This table lists the bulk modulus, maximum zone-centre phonon frequency without LO shift and Debye temperature of 18 crystals that contain indium, which I calculated with PET-OMat-S in UPET 0.3.1.

```
crystal,bulk modulus (GPa),"max. phonon at Γ, no LO shift (cm⁻¹)",elastic Debye temperature (K)
InAuSn2 (P-3m1),29.50,126.5,101.36
GaIn2Bi3 (I-4m2),32.47,161.1,147.33
GaIn3Sb4 (R3m),38.36,191.3,186.95
In5Sb2As2P (R3m),43.17,279.5,211.15
In5SbAs3P (R3m),46.06,288.5,225.94
AlIn4As3P2 (R3m),54.32,354.4,273.93
K2InCoF6 (Fm-3m),56.56,412.9,321.42
La3InN (Pm-3m),64.03,285.9,270.83
ThInTe (P4/nmm),64.49,143.3,196.45
InNiSn (half-Heusler),78.08,164.2,253.87
ZrInFeAu (P4mm),97.37,193.5,225.76
InCu6Sn (Fm-3m),105.05,212.2,259.65
YIn3C3 (P6_3/mmc),105.67,550.4,413.38
InCu2Au (P4/mmm),108.46,178.2,213.97
YInN2 (Cm),149.97,546.1,476.62
ScGaIn2O6 (P-6m2),157.54,626.2,478.58
Sc5In3N8 (Pmm2),179.68,582.0,628.50
Sc2Ga2InN5 (R-3m),186.41,631.6,594.04
```

Most crystals with a higher Debye temperature also come out with a higher bulk modulus. Compare K2InCoF6 with InCu2Au. With 321.42 K against 213.97 K, K2InCoF6 has a higher Debye temperature, yet its bulk modulus of 56.56 GPa is lower than the 108.46 GPa of InCu2Au.

The bulk modulus is highest for Sc2Ga2InN5, at 186.41 GPa, and lowest for InAuSn2, at 29.50 GPa. For In5Sb2As2P I get a Debye temperature of 211.15 K and for InCu2Au one of 213.97 K, nearly the same. The bulk modulus, however, is 43.17 GPa for In5Sb2As2P and 108.46 GPa for InCu2Au.